## Values of effective hole mass and band gap in crystals that contain gallium

Calculations with PBEsol+D3(BJ) in GPAW supplied the effective hole mass and band gap of the 18 crystals that contain gallium shown in the table. Before these calculations, the structures had been relaxed using PBEsol. Unlike the other columns, the mean atomic mass derives from the formula rather than from the calculations.

<table>
<tr><th>crystal</th><th>structure</th><th>mean atomic mass (u)</th><th>hole mass (mₑ)</th><th>band gap (eV)</th></tr>
<tr><td>AlGaIn2S6</td><td>P-6m2</td><td>51.9</td><td>0.792</td><td>0.346</td></tr>
<tr><td>Ga8SbAs6P</td><td>Pmm2</td><td>72.5</td><td>0.071</td><td>0.368</td></tr>
<tr><td>AlGa2SbAs2</td><td>Imm2</td><td>73.0</td><td>0.095</td><td>0.433</td></tr>
<tr><td>AlGa2In2As4P</td><td>Cm</td><td>72.7</td><td>0.089</td><td>0.454</td></tr>
<tr><td>AlGaInAs3</td><td>Imm2</td><td>72.7</td><td>0.089</td><td>0.474</td></tr>
<tr><td>AlGa4InAs6</td><td>Cm</td><td>72.5</td><td>0.088</td><td>0.516</td></tr>
<tr><td>AlGa2In2As3P2</td><td>Cm</td><td>68.3</td><td>0.123</td><td>0.616</td></tr>
<tr><td>AlGa2As3</td><td>P3m1</td><td>65.2</td><td>0.139</td><td>0.664</td></tr>
<tr><td>Ga5InAs3P3</td><td>Cm</td><td>65.1</td><td>0.152</td><td>0.693</td></tr>
<tr><td>Ga6SbAsP4</td><td>Cm</td><td>61.6</td><td>0.150</td><td>0.796</td></tr>
<tr><td>AlGa2In2As2P3</td><td>Cm</td><td>63.9</td><td>0.157</td><td>0.873</td></tr>
<tr><td>AlGaIn2S6</td><td>R3</td><td>51.9</td><td>0.633</td><td>0.902</td></tr>
<tr><td>Al3Ga3SbAs3P2</td><td>Cm</td><td>58.2</td><td>0.206</td><td>1.039</td></tr>
<tr><td>AlGa2InS6</td><td>R3</td><td>47.4</td><td>0.602</td><td>1.042</td></tr>
<tr><td>Al2GaAs2P</td><td>P3m1</td><td>50.8</td><td>0.199</td><td>1.174</td></tr>
<tr><td>Al3Ga2InAs3P3</td><td>Cm</td><td>54.4</td><td>0.215</td><td>1.298</td></tr>
<tr><td>AlGa2AsP2</td><td>Imm2</td><td>50.5</td><td>0.220</td><td>1.377</td></tr>
<tr><td>Al6GaBN8</td><td>Pm</td><td>22.2</td><td>0.833</td><td>3.783</td></tr>
</table>

Where the mean atomic mass is higher, the effective hole mass is usually smaller. One departure from the trend concerns AlGa2SbAs2 and Ga8SbAs6P. The mean atomic mass is 73.0 u for AlGa2SbAs2 and 72.5 u for Ga8SbAs6P, while the effective hole mass is 0.095 mₑ and 0.071 mₑ respectively, so the effective hole mass of AlGa2SbAs2 is larger. Likewise, AlGaIn2S6 (P-6m2) and AlGa2AsP2 do not follow the pattern. With 51.9 u, AlGaIn2S6 (P-6m2) has the higher mean atomic mass of the two, compared with 50.5 u for AlGa2AsP2, yet the effective hole mass of AlGaIn2S6 (P-6m2) (0.792 mₑ) is larger than that of AlGa2AsP2 (0.220 mₑ). Among the crystals listed, Al6GaBN8 has the largest effective hole mass, at 0.833 mₑ, and Ga8SbAs6P the smallest effective hole mass, at 0.071 mₑ. The 14 crystals that contain arsenic have a mean effective hole mass of 0.142 mₑ. For the others, the mean is 0.715 mₑ. Measured band gaps are usually larger than those obtained with PBEsol+D3(BJ).